A table of films with (10-10) faces and their density of states near the Fermi level and work function

Below you will find 13 films with (10-10) faces, each with its density of states near the Fermi level and work function. These numbers were calculated, not measured: the method is LDA, and the program is VASP. Keep in mind that the structures were first relaxed with PBEsol, and only then were the values calculated with another method.

| crystal | crystal structure | film | DOS within 0.2 eV of the Fermi level (states/eV per atom) | work function (eV) |
|---|---|---|---|---|
| PtTe2(10-10) | CdI2 type | 7.0 Å | 0.190 | 5.07 |
| HfTiN2(10-10) | P-3m1 | 5.3 Å | 0.299 | 4.24 |
| Zr2HfN3(10-10) | P-3m1 | 11.1 Å | 0.380 | 4.01 |
| Ta2NbC3(10-10) | P-3m1 | 8.2 Å | 0.381 | 4.50 |
| InPt2Sn(10-10) | – | 7 Å, In at the surface | 0.393 | 4.26 |
| PdPt2Sn6(10-10) | P-3m1 | 11.8 Å | 0.480 | 4.62 |
| Ta2NbN3(10-10) | – | 9 Å, N at the surface | 0.520 | 4.92 |
| Ta3Mo9C4N8(10-10) | – | 7 Å, C at the surface | 0.520 | 5.04 |
| TaMo3N4(10-10) | – | 7 Å, N at the surface | 0.565 | 4.86 |
| PdSe(10-10) | NiAs type | 9.9 Å | 0.566 | 5.45 |
| NiTe(10-10) | NiAs type | 13.8 Å | 0.610 | 4.85 |
| Hf2S(10-10) | P6_3/mmc | 11.6 Å | 0.733 | 4.11 |
| MnSe(10-10) | NiAs type | 13.1 Å | 0.917 | 5.00 |

If you compare the work function with the density of states near the Fermi level, no clear pattern shows up in this table.